Calculated bulk modulus and formation energy of crystals of space group P4mm

For each of 19 crystals of space group P4mm, the file records the bulk modulus and formation energy as calculated with MACE-MPA-0 using MACE.

| crystal | bulk modulus (GPa) | formation energy (eV/atom) |
|---|---|---|
| Mn2Cu2SbAs | 55.3 | 0.039 |
| CsNbO3 | 57.1 | -2.519 |
| ZnInCdPt | 85.5 | -0.174 |
| Mn2Al2GaGe | 95.5 | -0.198 |
| ScZr3Al12 | 106.1 | -0.459 |
| Ag3Rh3Sb2 | 107.9 | -0.085 |
| Al9NiAgIr | 115.6 | -0.209 |
| TiWSi2Ge2 | 139.6 | -0.232 |
| CoPdSiGe | 147.0 | -0.282 |
| Ti2V2SiGe | 147.8 | -0.636 |
| HfFeCoNi | 149.9 | -0.174 |
| AlCoCu2 | 152.4 | -0.150 |
| Fe3PdPt | 173.7 | -0.093 |
| Co3Ni4Cu3 | 176.1 | 0.022 |
| FeCo3Ni3Pd | 188.0 | 0.018 |
| ZnCo3PdPt3 | 212.7 | -0.169 |
| TiNbCr2N2 | 247.2 | -0.960 |
| ZrHfTi2N4 | 260.2 | -1.742 |
| ZrTi2NbN4 | 262.3 | -1.537 |

Of the crystals listed, Mn2Cu2SbAs has the lowest bulk modulus (55.3 GPa) and ZrTi2NbN4 the highest (262.3 GPa). There is no discernible trend connecting bulk modulus with formation energy in this set. Of the crystals in the table, 3 contain nitrogen. Their mean bulk modulus is 256.6 GPa, whereas the others average 131.9 GPa.